The table below lists the net spin moment per atom and Fermi velocity of 12 crystals of three elements, calculated with PBE in FLEUR MaX-R8.1. These values were computed on structures that had already been relaxed with PBEsol. The mean atomic mass in the table is not a result of the calculations. It follows directly from the formula.

```
crystal,structure,mean atomic mass (u),net moment per atom (μB),mean Fermi velocity (×10⁵ m/s)
MnRh2Ge,Heusler,83,1.16,3.918
MnPtSn,half-Heusler,123,1.18,5.177
FeCo2Si,Heusler,50,1.32,2.831
CoNi2Cu,C2/m,60,0.69,2.684
CrAlFe2,Heusler,48,0.24,1.267
Fe2NiPt,P4/mmm,91,1.61,4.221
Fe2TeSe,P-6m2,80,0.83,2.796
Fe2NiPt,P2/m,91,1.57,3.217
MnCrTe2,P-3m1,91,1.77,3.194
HfVGe2,P4/mmm,94,0.18,2.432
FePd2Pt,F-43m,116,0.99,3.040
CdCoO2,P-4m2,51,0.76,1.674
```

- MnPtSn has the highest Fermi velocity in the table, 5.177 ×10⁵ m/s, and CrAlFe2 the lowest, 1.267 ×10⁵ m/s.
- On the whole, the Fermi velocity tends to be higher where the net spin moment per atom is larger.
- MnCrTe2 and MnPtSn go against this. The net spin moment per atom of MnCrTe2 is larger (1.77 μB against 1.18 μB), but its Fermi velocity is lower than that of MnPtSn (3.194 ×10⁵ m/s against 5.177 ×10⁵ m/s).
- The same happens with FeCo2Si and MnRh2Ge. Although FeCo2Si has a larger net spin moment per atom than MnRh2Ge (1.32 μB versus 1.16 μB), it has a Fermi velocity of 2.831 ×10⁵ m/s, which is lower than the 3.918 ×10⁵ m/s found for MnRh2Ge.
- On average, the Fermi velocity is 4.096 ×10⁵ m/s for the 3 crystals that contain manganese and 2.685 ×10⁵ m/s for the remaining ones.